Crystals of space group P4/mmm: calculated longitudinal speed of sound and Poisson's ratio

We compute the longitudinal speed of sound and Poisson's ratio of 6 crystals of space group P4/mmm with MACE-MPA-0, using MACE 0.3.16, and collect the results in the table below.

| crystal | longitudinal speed of sound (km/s) | Poisson's ratio |
|---|---|---|
| Ba2ZrRuO6 | 6.37 | 0.2891 |
| WSnO4 | 6.41 | 0.3442 |
| Cr5Mo3 | 7.02 | 0.3344 |
| TiRu2Mo | 6.36 | 0.3223 |
| NaLaNb2O6 | 6.84 | 0.3641 |
| Mn2TeSe | 3.78 | 0.2595 |

Of all entries, NaLaNb2O6 shows the highest Poisson's ratio, at 0.3641, while Mn2TeSe shows the lowest Poisson's ratio, at 0.2595. A higher Poisson's ratio mostly goes with a higher longitudinal speed of sound in this set. WSnO4 and Cr5Mo3 illustrate a departure: the Poisson's ratio is 0.3442 for WSnO4 and 0.3344 for Cr5Mo3, but the longitudinal speed of sound of WSnO4 (6.41 km/s) is lower than that of Cr5Mo3 (7.02 km/s).